# Calculated values of mean nearest-neighbour distance, minimum optical phonon frequency and Young's modulus for crystals of four elements

The table below lists the mean nearest-neighbour distance, minimum optical phonon frequency and Young's modulus of 15 crystals of four elements. All values were calculated with PET-OMat-S+D3(BJ) in UPET.

```
crystal	structure	mean nearest-neighbour distance (Å)	min. optical phonon at Γ (cm⁻¹)	Young's modulus (GPa)
Al3Ga2InP6	Pm	2.37	59.04	113
K2MgMnF6	C2/m	2.19	83.16	71
Ga2In4TeSe5	Cm	2.60	31.90	40
WMoSe3S	Pmn2_1	2.47	23.89	89
YAlGa2N4	Pm	1.95	111.79	167
BiSbSe2I2	Pmn2_1	2.87	24.91	27
YAlInN3	P2_1	2.00	112.46	141
BaCa2AsP	P4mm	2.85	40.44	22
Y2ScGaN4	R3m	2.29	75.26	195
Mn3HgSeS3	Pm	2.44	21.57	40
LuCuIN	P3m1	2.16	57.83	94
BaSr2AsP	P4mm	2.97	15.16	12
MgHgBr2Cl2	Cm	2.61	48.66	22
Mn2Cd4Te3Se3	Pm	2.64	22.48	33
Ga4In4Se5S3	P3m1	2.53	12.12	42
```

On the whole, the crystals with the larger mean nearest-neighbour distance are those with the lower minimum optical phonon frequency. Compare BiSbSe2I2 with Ga4In4Se5S3. The mean nearest-neighbour distance is 2.87 Å for BiSbSe2I2 and 2.53 Å for Ga4In4Se5S3. The minimum optical phonon frequency, however, is 24.91 cm⁻¹ for BiSbSe2I2 and 12.12 cm⁻¹ for Ga4In4Se5S3, so it is higher for BiSbSe2I2. Of all crystals in the table, YAlInN3 has the highest minimum optical phonon frequency, at 112.46 cm⁻¹. The lowest minimum optical phonon frequency belongs to Ga4In4Se5S3, at 12.12 cm⁻¹.